All values in the table below are results of calculations with PBE in the unnamed plane-wave code. They give the net spin moment per atom, formation energy and density of states near the Fermi level of 8 crystals of three elements.

| crystal | structure | net moment per atom (μB) | formation energy (eV/atom) | DOS within 0.2 eV of the Fermi level (states/eV per atom) |
|---|---|---|---|---|
| TmLuIn2 | Heusler | 0.303 | -0.423 | 2.458 |
| NbCo2Ni | Pmm2 | 0.585 | -0.061 | 0.899 |
| Fe2Co2Ni | R3m | 1.801 | 0.041 | 0.949 |
| NbRuO4 | I-4m2 | 0.121 | -1.733 | 0.586 |
| RuBiO3 | R3m | 0.183 | -0.801 | 0.500 |
| Pr3GaC | Pm-3m | 1.235 | -0.362 | 3.915 |
| Al2CoB6 | R-3m | 0.200 | -0.026 | 0.338 |
| Cd3CuO4 | C2/m | 0.127 | -0.781 | 0.249 |

Crystals with a larger net spin moment per atom tend to have a higher formation energy as well. Of Pr3GaC and Al2CoB6, it is Pr3GaC that has the larger net spin moment per atom (1.235 μB, against 0.200 μB for Al2CoB6). Its formation energy, however, is lower: -0.362 eV/atom against -0.026 eV/atom. Of the crystals listed, 3 contain oxygen. Their mean formation energy is -1.105 eV/atom, while that of the others is -0.166 eV/atom. The highest formation energy in the table belongs to Fe2Co2Ni, with 0.041 eV/atom, and the lowest to NbRuO4, with -1.733 eV/atom.